**Calculated minimum direct gaps of crystals that contain magnesium**

This table holds calculated values for 12 crystals that contain magnesium. It gives their minimum direct gaps. HSE06@PBE in GPAW was used. The geometries used here were relaxed with another method, PBEsol. The column for mean atomic mass follows directly from each formula.

| crystal | mean atomic mass (u) | minimum direct gap (eV) |
|---|---|---|
| MgSO4 (Pnma) | 20.1 | 7.837 |
| Mg3AsH3 (Pm-3m) | 21.6 | 3.150 |
| Mg2SiSnO6 (R3) | 29.1 | 5.376 |
| MgZnGe2O6 (R3) | 33.1 | 4.941 |
| MgZn3O4 (I-42m) | 35.6 | 3.117 |
| MgZnGe2O4 (P3m1) | 37.4 | 2.372 |
| BaMg2P2 (P-3m1) | 49.6 | 2.528 |
| MgCdS2 (R-3m) | 50.2 | 2.591 |
| Mg3Sb2 (Pn-3m) | 63.3 | 0.955 |
| MgTe (P6_3mc) | 76.0 | 3.255 |
| Mg2ZnHgSe4 (Cm) | 78.8 | 1.917 |
| MgCd2HgSe4 (Cm) | 95.7 | 1.443 |

The mean atomic mass and the minimum direct gap tend to move in opposite directions. A higher mean atomic mass mostly goes with a smaller minimum direct gap. Compare MgTe and MgZnGe2O4. MgTe has a higher mean atomic mass, 76.0 u against 37.4 u. Yet its minimum direct gap is larger, 3.255 eV against 2.372 eV. The 5 crystals that contain oxygen have a mean minimum direct gap of 4.729 eV. The others have a mean of 2.263 eV.